### Calculated maximum atomic spin moment and maximum shift of a host atom of point defects in crystals that contain molybdenum

This table gives 12 point defects in crystals that contain molybdenum and their maximum atomic spin moment and maximum shift of a host atom. All values come from rev-vdW-DF2 calculations run in VASP.

```
crystal    crystal structure                                                                                    defect  max. spin moment of an atom (μB)  max. shift of a host atom (Å)
MoSeS                  P-6m2                                                        Mo-on-S antisite, cell of 24 atoms                               1.7                           0.08
WMo2Se2S4               P3m1                                        Mo-on-Se antisite (next to 3 Mo), cell of 36 atoms                               1.6                           0.08
Mo2TeSeS2               P3m1                                         Mo-on-Se antisite (site 2 of 2), cell of 36 atoms                               1.5                           0.12
MoS2                     R3m  Mo-on-S antisite (site 2 of 2), −1% biaxial strain in the (0001) plane, cell of 36 atoms                               1.5                           0.11
WMoSe4                 P-6m2                                         Mo-on-Se antisite (next to 3 W), cell of 24 atoms                               1.4                           0.10
Mo2TeS3                 P3m1                                                       Mo-on-Te antisite, cell of 24 atoms                               1.3                           0.08
WMoSe3S                 P3m1                                          W-on-Se antisite (site 2 of 3), cell of 24 atoms                               1.1                           0.09
VMoTe4                 P-6m2                                                          V interstitial, cell of 25 atoms                               0.8                           0.33
VMoS4                  P-6m2                                                        V-on-Mo antisite, cell of 24 atoms                               0.7                           0.05
VMoSe2S2               P-6m2                                                       Se-on-Mo antisite, cell of 24 atoms                               0.6                           0.20
WMoTe3Se                P3m1                                                              Se vacancy, cell of 23 atoms                               0.0                           0.03
W3MoTe4S4               P3m1                                                         Mo interstitial, cell of 37 atoms                               0.0                           1.04
```

The maximum shift of a host atom does not follow the maximum atomic spin moment in any clear way here.